We calculated the band gaps of 17 crystals that contain oxygen with HSE06, using VASP 6.6.1, and collect the results in the table below. The structures entering the calculations were taken from an earlier relaxation with r2SCAN. Unlike the other columns, the mean atomic mass does not result from the calculations and is obtained from the formula alone.

| crystal | structure | band gap (eV) | mean atomic mass (u) |
|---|---|---|---|
| SrPdS2O | Cmcm | 0.0 | 54.83 |
| MgBi2O6 | P4_2/mnm | 1.0 | 59.81 |
| Ag2PbO2 | C2/c | 2.3 | 90.99 |
| Ba2CuAgO3 | Cm | 3.2 | 70.58 |
| SiSn3O8 | Cmmm | 3.2 | 42.68 |
| HfTi3O8 | Pmmm | 3.3 | 37.51 |
| BaMnO3 | R3m | 3.3 | 48.05 |
| MgWPb2O6 | Fm-3m | 3.6 | 71.85 |
| CaTiO3 | Pnma | 3.9 | 27.19 |
| Ta2Pb3O8 | C2 | 4.2 | 85.50 |
| NbAlO4 | Pbcn | 4.2 | 30.65 |
| Zr3TiO8 | Amm2 | 4.4 | 37.46 |
| Cr2O3 | R-3c | 4.5 | 30.40 |
| Zr3SiO8 | Amm2 | 5.1 | 35.81 |
| AlGa3O6 | R3 | 5.2 | 33.21 |
| ZrO2 | Pbcn | 6.0 | 41.07 |
| Li2SiO3 | Cmc2_1 | 7.2 | 14.99 |

Among the crystals considered, Li2SiO3 has the largest band gap (7.2 eV), whereas SrPdS2O has the smallest band gap (0.0 eV). For the majority of entries, a crystal whose mean atomic mass is higher than that of another has a smaller band gap. For ZrO2 and CaTiO3 the trend is reversed: ZrO2 has the higher mean atomic mass of the two (41.07 u against 27.19 u), while its band gap is larger (6.0 eV against 3.9 eV). The same kind of exception also holds for Ta2Pb3O8 and SiSn3O8, where the mean atomic mass of Ta2Pb3O8 (85.50 u) is higher than that of SiSn3O8 (42.68 u), although the band gap of Ta2Pb3O8 (4.2 eV) is larger than the 3.2 eV of SiSn3O8. A mean band gap of 5.2 eV is found for the 3 crystals that contain zirconium, and one of 3.5 eV for all others.